Crystals of space group P-1 that contain fluorine, mean nearest-neighbour distance, lattice parameter b and minimum direct gap

Here are mean nearest-neighbour distance, lattice parameter b and minimum direct gap for 7 crystals of space group P-1 that contain fluorine. All values come from HSE06+D3(BJ) calculations run in the unnamed code.

| crystal | mean nearest-neighbour distance (Å) | b (Å) | minimum direct gap (eV) |
|---|---|---|---|
| PH2C8OF3 | 1.2981 | 6.170 | 2.27 |
| PH2C8SF3 | 1.3324 | 6.141 | 2.38 |
| PH2SeC8F3 | 1.3417 | 6.155 | 2.17 |
| PTeH2C8F3 | 1.3551 | 6.173 | 1.66 |
| SnAs2H22C16Br6F2 | 1.3802 | 8.842 | 3.06 |
| HgH4C3NF2 | 1.4280 | 7.230 | 4.00 |
| C4S3F4 | 1.4743 | 7.437 | 3.67 |

Lattice parameter b and mean nearest-neighbour distance tend to go up together here: where the lattice parameter b is larger, the mean nearest-neighbour distance is mostly larger as well. PH2C8OF3 and PH2C8SF3 don't fit this. The lattice parameter b of PH2C8OF3 is larger (6.170 Å vs. 6.141 Å), but its mean nearest-neighbour distance of 1.2981 Å is smaller than the 1.3324 Å of PH2C8SF3. Mean lattice parameter b: 6.160 Å for the 4 crystals that contain phosphorus, 7.836 Å for all others. The lattice parameter b runs from 6.141 Å for PH2C8SF3 up to 8.842 Å for SnAs2H22C16Br6F2.